Volume per atom, density of states near the Fermi level and lattice parameter c for crystals of the WC type

For 8 crystals of the WC type I ran rSCAN calculations in VASP. The table gives the resulting volume per atom, density of states near the Fermi level and lattice parameter c. Unlike the other columns, the mean atomic mass needs no calculation. The formula gives it.

```
crystal	volume per atom (Å³)	mean atomic mass (u)	DOS within 0.2 eV of the Fermi level (states/eV per atom)	c (Å)
IrMo	14.8	144.1	0.756	4.46
ZrHf	22.8	134.9	0.782	5.09
WGe	15.9	128.2	0.279	3.55
WSi	14.9	106.0	0.302	3.48
WN	10.2	98.9	0.503	2.90
WC	10.4	97.9	0.129	2.84
TaN	10.8	97.5	0.029	2.89
MoN	10.1	55.0	0.531	2.84
```

A higher mean atomic mass tends to go with a larger lattice parameter c, though not in every case. One exception: IrMo has a higher mean atomic mass than ZrHf, 144.1 u against 134.9 u, but its lattice parameter c is smaller, 4.46 Å against 5.09 Å.

I split the table: 3 crystals contain nitrogen, with a mean lattice parameter c of 2.88 Å. The rest have a mean of 3.88 Å. The lattice parameter c increases steadily along WC 2.84 Å, WSi 3.48 Å, WGe 3.55 Å, where only one element changes, down its group.